## Silver-doped crystals: calculated distance to the site's neighbours and change in volume per atom

The following table contains calculated values of the distance to the site's neighbours and change in volume per atom for 8 silver-doped crystals. The calculations were performed in LAMMPS 22 Jul 2025 with EAM.

```
crystal,crystal structure,defect,mean distance to neighbours (Å),change in volume (%)
AuPt3,Cmmm,"Ag-doped, cell of 32 atoms",2.80,-0.38
AuPd,R-3m,"Ag-doped, −0.5% biaxial strain in the (0001) plane, cell of 32 atoms",2.83,-0.07
Pt,fcc,"Ag-doped, cell of 27 atoms",2.79,-0.02
Al,fcc,"Ag-doped, cell of 27 atoms",2.87,0.08
Pd,fcc,"Ag-doped, cell of 27 atoms",2.77,0.45
TaWMo2,Heusler,"Ag-doped, cell of 32 atoms",2.79,0.61
Cu,fcc,"Ag-doped, cell of 27 atoms",2.61,2.03
FeNi4,I4/m,"Ag-doped, cell of 30 atoms",2.58,2.24
```

Of the crystals in the table, Ag-doped FeNi4 has the largest change in volume per atom, at 2.24 %, and Ag-doped AuPt3 has the smallest, at -0.38 %. The distance to the site's neighbours tends to decrease as the change in volume per atom increases. Crystals whose change in volume per atom is larger mostly show a smaller distance to the site's neighbours. This does not hold for Ag-doped Al and Ag-doped AuPt3. The change in volume per atom is 0.08 % for Ag-doped Al and -0.38 % for Ag-doped AuPt3, whereas the distance to the site's neighbours is 2.87 Å for Ag-doped Al and 2.80 Å for Ag-doped AuPt3, so that the distance to the site's neighbours of Ag-doped Al is larger.